## Table of density of states near the Fermi level and volume per atom for crystals of three elements

Using CP2K 2026.2, the density of states near the Fermi level and volume per atom of the 12 crystals of three elements collected in this table were computed with rev-vdW-DF2.

```
crystal	DOS within 0.2 eV of the Fermi level (states/eV per atom)	volume per atom (Å³)
Ge2Se3S (P3m1)	0.25	22.63
TaSiAs (P4/nmm)	0.26	16.33
BaTaO3 (cubic perovskite)	0.23	13.77
Li2GaPd (F-43m)	0.37	14.06
GaAuO2 (P6_3/mmc)	0.14	12.43
CuRh2Sn (Heusler)	0.41	15.19
NbAl6W (P4/mmm)	0.44	15.53
Al2W3Mo3 (R32)	0.45	15.36
Ge3PbC4 (P3m1)	0.51	16.80
TiWSi4 (F222)	0.32	13.96
SnSeS (P-6m2)	0.46	24.28
ZrWC2 (P-6m2)	0.65	11.77
```

No clear relation between the volume per atom and the density of states near the Fermi level is apparent in this table. Among these crystals, SnSeS has the largest volume per atom, 24.28 Å³, and ZrWC2 the smallest volume per atom, 11.77 Å³.